Fermi velocities of crystals of space group Cmmm

The numbers below are calculated, not measured. They give Fermi velocities for 20 crystals of space group Cmmm, from PBE runs in GPAW. All crystal structures come from an earlier relaxation with PBEsol. The mean atomic mass isn't a calculated result. It follows from the formula.

| crystal | mean atomic mass (u) | mean Fermi velocity (×10⁵ m/s) |
|---|---|---|
| V2GeO | 47.6 | 2.97 |
| Ti2SiGe | 49.1 | 3.78 |
| FeCo | 57.4 | 3.66 |
| Ni3Cu | 59.9 | 2.36 |
| Co2NiCu | 60.0 | 2.68 |
| MnCu3 | 61.4 | 4.38 |
| MnZn3 | 62.8 | 4.07 |
| TiNbGe2 | 71.5 | 4.20 |
| InCo2Ni | 72.8 | 1.92 |
| Ge3Sn | 84.1 | 10.38 |
| HfTiGe2 | 92.9 | 3.84 |
| NbRu | 97.0 | 4.48 |
| NbAg | 100.4 | 5.42 |
| TiW | 115.9 | 4.13 |
| WMo | 139.9 | 7.71 |
| TaAg | 144.4 | 5.58 |
| MnAu3 | 161.5 | 5.94 |
| W3Mo | 161.9 | 7.33 |
| TaW | 182.4 | 6.57 |
| TaW3 | 183.1 | 7.45 |

Fermi velocity and mean atomic mass tend to go together. Where the Fermi velocity is higher, the mean atomic mass is usually higher too. TaAg and Ge3Sn are a counterexample. With 10.38 ×10⁵ m/s against 5.58 ×10⁵ m/s, Ge3Sn has the higher Fermi velocity. But its mean atomic mass is lower: 84.1 u, against 144.4 u for TaAg. Of all these crystals, Ge3Sn has the highest Fermi velocity and InCo2Ni the lowest. The values are 10.38 ×10⁵ m/s and 1.92 ×10⁵ m/s.